# Aluminium-doped crystals and their change in volume per atom, substitution energy and distance to the site's neighbours

Each row is one of 8 aluminium-doped crystals. The columns give the change in volume per atom, substitution energy and distance to the site's neighbours. These are calculated values (PBEsol, the unnamed code).

| crystal | crystal structure | defect | change in volume (%) | substitution energy (eV) | mean distance to neighbours (Å) |
|---|---|---|---|---|---|
| AgSn2 | fluorite | Al-doped, cell of 24 atoms | -1.55 | 0.2 | 2.767 |
| Pt2Bi2O7 | Fd-3m | Al-doped, cell of 44 atoms | -1.34 | -5.8 | 1.959 |
| Ir5Sn7 | I4mm | Al-doped, cell of 36 atoms | -0.87 | -0.4 | 2.922 |
| ScAgGe | P-62m | Al-doped, cell of 54 atoms | 0.08 | 0.3 | 2.704 |
| Ge3Sn2 | Cm | Al-doped, cell of 30 atoms | 0.09 | 0.3 | 2.558 |
| Ti2GaN | P6_3/mmc | Al-doped, cell of 32 atoms | 0.21 | 0.2 | 2.876 |
| ZrTiSi2Ge2 | C2 | Al-doped, cell of 36 atoms | 0.55 | 0.4 | 2.945 |
| Ca5Si3 | I4/mcm | Al-doped, cell of 32 atoms | 1.34 | 0.9 | 3.291 |

The substitution energy is highest for Al-doped Ca5Si3 (0.9 eV) and lowest for Al-doped Pt2Bi2O7 (-5.8 eV). As a rule, a larger change in volume per atom comes with a higher substitution energy. There may be exceptions. The trend is not strict. For Al-doped Ti2GaN the change in volume per atom is 0.21 %, for Al-doped ScAgGe it is 0.08 %. So Al-doped Ti2GaN has the larger change in volume per atom. But the substitution energy of Al-doped Ti2GaN (0.2 eV) is lower than that of Al-doped ScAgGe (0.3 eV). Each defect is neutral. Its energy counts atoms that are exchanged with the pure elements.